### Table of volume per atom, lattice parameter c and degree of spin polarisation near the Fermi level for crystals of space group P-62m

This table collects the calculated volume per atom, lattice parameter c and degree of spin polarisation near the Fermi level of 19 crystals of space group P-62m. All values come from PBEsol calculations carried out in GPAW 26.7.0.

| crystal | volume per atom (Å³) | c (Å) | degree of spin polarisation (%) |
|---|---|---|---|
| Zr3Co3SiGe2 | 14.783 | 3.81 | 4.4 |
| CoWGe | 13.190 | 3.82 | 21.1 |
| CrNiP | 11.323 | 3.24 | 17.1 |
| NbFeB | 10.729 | 3.18 | 0.6 |
| LaFeGe | 20.720 | 4.39 | 28.7 |
| CoMoGe | 13.173 | 3.79 | 16.9 |
| FeRhGe | 13.813 | 3.46 | 61.3 |
| MnRhAs | 14.260 | 3.60 | 67.9 |
| CoAuAs | 14.953 | 2.95 | 58.4 |
| MnRhGe | 14.349 | 3.55 | 42.8 |
| NbCrPb | 17.944 | 3.02 | 15.3 |
| FeMoB | 10.172 | 3.06 | 5.5 |
| PdRuSi | 13.762 | 3.67 | 6.9 |
| Ta2CrN3 | 10.625 | 2.88 | 61.2 |
| NbMnPb | 18.306 | 3.89 | 15.9 |
| MnRuAs | 14.277 | 3.58 | 25.9 |
| NbMnGe | 14.111 | 3.53 | 30.9 |
| NbMnSi | 13.441 | 3.44 | 40.6 |
| Co3W3SiGe2 | 12.937 | 3.75 | 19.1 |

The values of degree of spin polarisation near the Fermi level span the interval between NbFeB, with 0.6 %, and MnRhAs, with 67.9 %. Judged from this table, degree of spin polarisation near the Fermi level and lattice parameter c are not related in any obvious manner. Averaged over the 3 crystals that contain rhodium, the degree of spin polarisation near the Fermi level is 57.3 %. For the others the mean is 23.0 %.